# Calculated electron affinity and minimum direct gap of films that contain tellurium

The table lists the electron affinity and minimum direct gap of 15 films that contain tellurium. All values were calculated with LDA in CP2K. These calculations start from structures relaxed beforehand with r2SCAN.

| crystal | crystal structure | film | electron affinity (eV) | minimum direct gap (eV) |
|---|---|---|---|---|
| GaTlTe2(100) | I4/mcm | 12.5 Å | 4.88 | 0.6 |
| Sc2GeTe4(100) | I-4m2 | 5.9 Å | 4.52 | 1.2 |
| Cd3Te2Se(010) | Imm2 | 13.5 Å | 4.48 | 1.0 |
| CdHg2Te2Se(11-20) | P3m1 | 9.2 Å | 4.41 | 0.9 |
| CdHg4Te5(100) | I-4m2 | 9.2 Å | 4.36 | 0.8 |
| Cd2HgTe2S(010) | Imm2 | 4.5 Å | 4.36 | 1.1 |
| MgHgTe2(11-20) | R3m | 9.2 Å | 4.21 | 1.3 |
| GaIn3Te2Se2(100) | C2 | 4.1 Å | 4.13 | 1.5 |
| CdPb4Te4S(11-20) | R3m | 8.8 Å | 4.10 | 1.1 |
| ZnCdHgTe3(100) | Imm2 | 9.0 Å | 4.09 | 1.1 |
| MgTe(10-10) | wurtzite | 11.9 Å | 3.82 | 2.3 |
| ZnTe(10-10) | P6_3mc | 3.7 Å | 3.72 | 1.9 |
| Cd5Te4S(11-20) | R3m | 4.5 Å | 3.65 | 2.0 |
| CdPbTeSe(11-20) | R3m | 6.4 Å | 3.60 | 1.7 |
| KNaTe(001) | Pnma | 9.2 Å | 1.96 | 1.7 |

Crystals with a larger minimum direct gap mostly have a smaller electron affinity. Sc2GeTe4(100) and CdHg4Te5(100) go against this trend. Sc2GeTe4(100) has the larger minimum direct gap of the two, 1.2 eV against 0.8 eV. Yet its electron affinity is larger: 4.52 eV against 4.36 eV.